For each of 15 point defects in crystals that contain silicon, the table gives distance to the site's neighbours and change in volume per atom. These are PET-OMAD-S results obtained with UPET.

```
crystal      crystal structure                                           defect  mean distance to neighbours (Å)  change in volume (%)
Si4C                     I-4m2                                          2.5% Sb                            2.466                  1.31
Si4GeSn3                    P2                                           25% Bi                            2.785                 12.00
Pd2Pt2Si3Ge                 Pm                                         12.5% Au                            2.717                  0.76
PdPt3Si3Ge                  Pm                                         8.33% Al                            2.647                  0.17
HfSi4GeN8                F-43m                                          6.25% O                            1.959                 -0.01
Ti2Si3Ge                  P2/c                                         8.33% Nb                            2.854                  0.35
Si3Ge                     P2/m                        B-doped, cell of 32 atoms                            2.080                 -2.85
SiGe                     P-6m2                                          12.5% P                            2.371                 -1.37
Si5C                      C2/m                       Mg-doped, cell of 24 atoms                            2.649                 -4.10
La3Si2                  P4/mbm                       Ge-doped, cell of 30 atoms                            2.473                  0.27
Si3C                       R3m                       Mg-doped, cell of 28 atoms                            2.264                  1.33
NbSi2                   P6_422                                         16.7% As                            2.871                  1.76
SiC                        R3m                                          14.3% B                            2.003                  2.88
NbSi5C6                   P3m1                                          4.17% B                            2.061                  0.50
Si2Sn                     F222  10% Bi, +1.6% biaxial strain in the (110) plane                            2.692                  0.60
```

Si4GeSn3 with 25% Bi has the largest change in volume per atom in the table (12.00 %), Mg-doped Si5C the smallest (-4.10 %). Distance to the site's neighbours and change in volume per atom show no clear relation in this table.